Calculated density and elastic constant C11 of crystals that contain tin

The table lists the density and elastic constant C11 of 18 crystals that contain tin. All values were calculated with SevenNet-l3i5 in SevenNet.

```
crystal              density (g/cm³)  C11 (GPa)
Si4SnC5 (R3m)                  4.174        376
MgZnGeSnO6 (R3)                5.653        279
Pt3Sn (Cu3Au type)            17.403        248
GaNi6Sn (P-6m2)                9.188        248
Ba2MnSnO6 (P4/mmm)             6.556        246
CeSnO4 (I4_1/amd)              5.774        207
Zr10AlSi6Sn (P-31m)            5.974        186
Si2GeSnC2 (P3m1)               4.823        179
Ni3PtSiSn (P3m1)              10.459        177
Si8Ge3Sn (P3m1)                3.486        130
AgPd2Sn (Heusler)             10.575        114
Cu2AgSn (Heusler)              9.066         92
Si3Sn4C (P3m1)                 4.733         87
La3SnO (Pm-3m)                 7.030         86
Ge3Sn (P-4m2)                  5.307         82
SiGe3Sn2 (P3m1)                4.965         77
Cu2HgSnSe4 (I-4)               6.202         67
Li4Cd2SnPb (R-3m)              6.128         48
```

Sort the crystals by density. The elastic constant C11 then follows no clear trend. GaNi6Sn (9.188 g/cm³) and Cu2AgSn (9.066 g/cm³) are close in density. In elastic constant C11 they are far apart, at 248 GPa and 92 GPa. The highest elastic constant C11 in the table belongs to Si4SnC5, at 376 GPa. The lowest belongs to Li4Cd2SnPb, at 48 GPa.